For 7 films with (11-20) faces, the surface energy and work function listed here were calculated with LDA, using SIESTA.

```
crystal          crystal structure   film  surface energy (J/m²)  work function (eV)
Ti(11-20)                      hcp  7.2 Å                  2.359                 2.7
HfTiN2(11-20)                P-6m2  4.5 Å                  3.326                 3.4
NiPtTe2(11-20)                 R3m  7.8 Å                  1.017                 4.9
CaMn2AsP(11-20)               P3m1  7.5 Å                  1.482                 3.7
GeSn2C(11-20)                 P3m1  5.9 Å                  0.552                 4.3
Al3Ir(11-20)              P6_3/mmc  4.3 Å                  1.730                 4.5
ZrTiN2(11-20)                 R-3m  6.2 Å                  3.222                 2.9
```

At the top of the range in work function stands NiPtTe2(11-20) with 4.9 eV, while Ti(11-20), with 2.7 eV, sits at the bottom. A higher surface energy is, for the most part, accompanied by a smaller work function.

One exception is HfTiN2(11-20): its surface energy is higher than that of Ti(11-20) (3.326 J/m² against 2.359 J/m²), yet its work function, 3.4 eV, is larger than that of Ti(11-20), 2.7 eV. Averaged over the 3 crystals that contain titanium, the work function comes to 3.0 eV, while the others average 4.3 eV.